**Distance to the site's neighbours, maximum atomic spin moment and gap between filled and empty levels of titanium-doped crystals**

This table covers 15 titanium-doped crystals. It shows distance to the site's neighbours, maximum atomic spin moment and gap between filled and empty levels. Each value is an r2SCAN result from the unnamed code.

```
crystal    crystal structure                      defect  mean distance to neighbours (Å)  max. spin moment of an atom (μB)  gap between filled and empty levels (eV)
Ba4Ta2O9              P6_3/m  Ti-doped, cell of 30 atoms                             1.83                              0.21                                     0.046
Na3VO4                 I-42m  Ti-doped, cell of 32 atoms                             1.82                              0.22                                     0.190
Mg3Nb6O11              P-3m1  Ti-doped, cell of 40 atoms                             2.08                              0.23                                     0.000
Al4Bi2O9                Pbam  Ti-doped, cell of 30 atoms                             1.98                              0.64                                     1.026
Nb2Cu3O8                 P-1  Ti-doped, cell of 26 atoms                             2.01                              0.67                                     0.249
LuGaO3                P6_3cm  Ti-doped, cell of 30 atoms                             2.17                              0.69                                     0.000
AlGaBi2O6                 R3  Ti-doped, cell of 40 atoms                             2.16                              0.71                                     0.949
GaIn3P4                   Cm  Ti-doped, cell of 32 atoms                             2.44                              0.71                                     0.341
AlBiO3                   R3c  Ti-doped, cell of 40 atoms                             2.18                              0.77                                     0.940
InCd2AgS4              I-42m  Ti-doped, cell of 40 atoms                             2.36                              0.81                                     0.056
CdGeP2                 I-42d  Ti-doped, cell of 32 atoms                             2.48                              1.26                                     0.663
MgO                rock salt  Ti-doped, cell of 54 atoms                             2.16                              1.43                                     0.000
ZnS                 wurtzite  Ti-doped, cell of 36 atoms                             2.44                              1.49                                     0.737
CaF2                fluorite  Ti-doped, cell of 48 atoms                             2.28                              1.61                                     2.060
CaVO2                   C2/m  Ti-doped, cell of 32 atoms                             2.19                              2.29                                     0.450
```

Crystals with a larger maximum atomic spin moment mostly have a larger distance to the site's neighbours as well. The trend is not strict. Ti-doped MgO goes against this. Its maximum atomic spin moment is larger than that of Ti-doped GaIn3P4, 1.43 μB against 0.71 μB. Yet its distance to the site's neighbours is smaller: 2.16 Å against 2.44 Å.